Crystals of space group I4/mmm, elastic constant C12, density and elastic constant C13

Table of elastic constant C12, density and elastic constant C13 for 15 crystals of space group I4/mmm. The calculations were done in SevenNet with SevenNet-l3i5. For the mean atomic mass, the formula is all we need, so it isn't a result of the calculations.

| crystal | mean atomic mass (u) | C12 (GPa) | density (g/cm³) | C13 (GPa) |
|---|---|---|---|---|
| ZnGa2Ir2 | 117.9 | 141.23 | 11.89 | 140.8 |
| HfH2 | 60.2 | 139.23 | 11.51 | 117.1 |
| FeCo2Ni | 58.1 | 200.21 | 9.08 | 152.3 |
| Al4CoNi2Pt | 59.9 | 155.76 | 7.82 | 152.0 |
| Pd2BC2 | 49.5 | 180.90 | 7.50 | 161.9 |
| TiSn2N2O | 54.9 | 12.80 | 6.63 | 24.3 |
| CaAg2P2 | 63.6 | 41.04 | 5.52 | 52.0 |
| Cd4CCl4 | 67.1 | 69.90 | 5.45 | 42.1 |
| Sc2TeO2 | 49.9 | 63.29 | 4.83 | 28.9 |
| CoNi4Si10 | 38.3 | 133.69 | 4.81 | 151.3 |
| Sc2AlN3 | 26.5 | 103.45 | 4.13 | 137.2 |
| Nb2Se5 | 83.0 | 55.30 | 3.23 | 31.6 |
| Mg2Al5 | 26.2 | 53.10 | 2.41 | 47.0 |
| Ca | 40.1 | 20.54 | 1.59 | 14.3 |
| Na | 23.0 | 7.04 | 1.04 | 7.1 |

- The elastic constant C13 of Pd2BC2 is highest in the table at 161.9 GPa, while that of Na is lowest at 7.1 GPa.
- On the whole, crystals with a higher elastic constant C13 also have a higher elastic constant C12, though not every pair follows this.
- Not every pair follows it. For CaAg2P2 the elastic constant C13 is 52.0 GPa and for Sc2TeO2 it is 28.9 GPa, but the elastic constant C12 of CaAg2P2 (41.04 GPa) is lower than that of Sc2TeO2 (63.29 GPa).
- Mean elastic constant C13: 151.9 GPa for the 3 crystals that contain cobalt, 67.0 GPa for all others.